Shortest interatomic distance, bulk modulus and width of the top valence band for a set of crystals of three elements

The table lists the shortest interatomic distance, bulk modulus and width of the top valence band of 7 crystals of three elements, calculated with r2SCAN in the unnamed code.

\begin{tabular}{lrrrr}
\hline
crystal & structure & shortest distance (Å) & bulk modulus (GPa) & top valence band width (eV) \\
\hline
CsPbI3 & cubic perovskite & 3.17 & 17 & 1.4 \\
CsPbCl3 & cubic perovskite & 2.84 & 25 & 2.5 \\
CsSrF3 & cubic perovskite & 2.38 & 45 & 0.2 \\
BaTiO3 & Amm2 & 1.85 & 112 & 1.1 \\
BaSnO3 & cubic perovskite & 2.07 & 158 & 1.0 \\
BaZrO3 & cubic perovskite & 2.10 & 163 & 0.9 \\
PbTiO3 & cubic perovskite & 1.97 & 193 & 1.3 \\
\hline
\end{tabular}

Among the listed crystals, the bulk modulus is highest for PbTiO3 (193 GPa) and lowest for CsPbI3 (17 GPa). A larger shortest interatomic distance is mostly accompanied by a lower bulk modulus in this table. Compared with BaTiO3, BaZrO3 has a larger shortest interatomic distance (2.10 Å against 1.85 Å) and nevertheless a higher bulk modulus (163 GPa against 112 GPa). Averaged over the 4 crystals that contain oxygen, the bulk modulus is 156 GPa, while the other crystals give a mean of 29 GPa.